### Table of density and bulk modulus for crystals that contain lead

The values below were calculated, not measured. They cover density and bulk modulus for 11 crystals that contain lead and were obtained with PET-MAD-S 1.6 in UPET 0.3.1.

```
crystal             density (g/cm³)  bulk modulus (GPa)
Pb4TeSeS2 (C2/m)              7.752                48.8
Pb4TeSeS2 (P2/m)              7.737                48.5
Sn2Pb2TeSeS2 (Pm)             6.499                21.8
CaPb2SbP (P3m1)               6.474                28.1
SiGe2Pb (P3m1)                5.989                55.8
Sr3PbF8 (C2/m)                5.219                74.4
Cs2SrPbF6 (Fm-3m)             5.075                43.3
Si4Ge3Sn2Pb (Pm)              4.985                59.6
Cs4SnPb3I12 (I4/m)            4.755                15.9
Ca3PbF8 (P4/mmm)              4.593                81.1
CaAl4PbSe8 (P422)             4.519                37.2
```

At the top of the range in density stood Pb4TeSeS2 (C2/m) with 7.752 g/cm³, and at the bottom CaAl4PbSe8 with 4.519 g/cm³. No clear relation between density and bulk modulus was found in this table.